**The ionisation energy and minimum direct gap of films that contain rubidium**

For a first look at films that contain rubidium, the table shows the ionisation energy and minimum direct gap of 6 of them, as calculated with HSE03 in VASP. Before these calculations, the crystal structures had been relaxed with a different method, PBE.

| crystal | crystal structure | film | ionisation energy (eV) | minimum direct gap (eV) |
|---|---|---|---|---|
| CsRb2Bi(0001) | – | 12 Å, Cs at the surface | 2.123 | 0.5 |
| Rb2KBi(0001) | – | 12 Å, K at the surface | 2.594 | 0.5 |
| Rb2KScH6(110) | Fm-3m | 13.0 Å | 5.230 | 3.8 |
| RbKIBr(110) | P4/mmm | 10.6 Å | 6.357 | 4.8 |
| CsRbClF(110) | P4mm | 9.5 Å | 6.662 | 5.6 |
| RbAsF6(11-20) | R-3 | 11.7 Å | 11.003 | 7.0 |

As a general tendency, the minimum direct gap is larger where the ionisation energy is higher.